Minimum direct gaps across crystals of two elements

The table below lists the minimum direct gaps of 15 crystals of two elements, calculated with BLYP in VASP. Before these calculations, all structures had been relaxed with PBE. Keep in mind that the mean atomic mass comes straight from the formula, not from the calculations.

```
crystal  structure  mean atomic mass (u)  minimum direct gap (eV)
CO2       P4_12_12                    15                      6.8
SiO2      P4_12_12                    20                      5.5
Si3N4        I-43d                    20                      4.4
Si3N4       P6_3/m                    20                      4.6
Si3N4        Fd-3m                    20                      3.6
CrSi2       P6_222                    36                      0.5
Ge3N4         P31c                    39                      2.1
Si3Ge         Imm2                    39                      0.5
ZnO      rock salt                    41                      2.1
FeSi         P2_13                    42                      0.2
Si2Ge         C2/c                    43                      0.6
CuCl      wurtzite                    49                      0.7
Sn3N4         P31c                    59                      0.2
Al2Te3          R3                    87                      0.6
CdTe      wurtzite                   120                      0.6
```

Averaged over the 3 crystals that contain oxygen, the minimum direct gap is 4.8 eV. For the rest it is 1.6 eV. As a rule, the minimum direct gap goes down as the mean atomic mass goes up, though not in every case. CuCl does not fit this tendency. Its mean atomic mass is higher than that of CrSi2 (49 u against 36 u), yet its minimum direct gap is larger (0.7 eV against 0.5 eV).